**Computed minimum direct gap and electron affinity for a set of films with (111) faces**

This table contains 9 films with (111) faces. For each, the minimum direct gap and electron affinity were calculated with PBE in SIESTA 5.4.2. Structural relaxation was done in advance, with PBEsol.

| crystal | crystal structure | film | minimum direct gap (eV) | electron affinity (eV) |
|---|---|---|---|---|
| Si3F(111) | – | 9 Å, H-capped, F at the surface | 1.4 | 5.6 |
| Si3Cl(111) | – | 9 Å, H-capped, Cl at the surface | 1.6 | 4.5 |
| Ag2O(111) | – | 11 Å, O at the surface | 0.4 | 4.5 |
| Ag8SO3(111) | – | 11 Å, S at the surface | 0.6 | 4.4 |
| Sn(111) | diamond | 11.3 Å, H-capped | 0.2 | 4.3 |
| Ag8SeO3(111) | – | 11 Å, Se at the surface | 0.7 | 4.3 |
| Si3Br(111) | – | 9 Å, H-capped, Br at the surface | 1.5 | 4.2 |
| Ge(111) | diamond | 9.9 Å, H-capped | 0.6 | 3.8 |
| Si3H(111) | – | 9 Å, H-capped, H at the surface | 1.8 | 3.7 |

In the table, the minimum direct gap of Si3H(111) (1.8 eV) is the largest, and that of Sn(111) (0.2 eV) the smallest. Ordering the crystals by electron affinity gives no recognisable order in the minimum direct gap. Averaged over the 4 crystals that contain silicon, the minimum direct gap is 1.6 eV. For the remaining crystals it is 0.5 eV.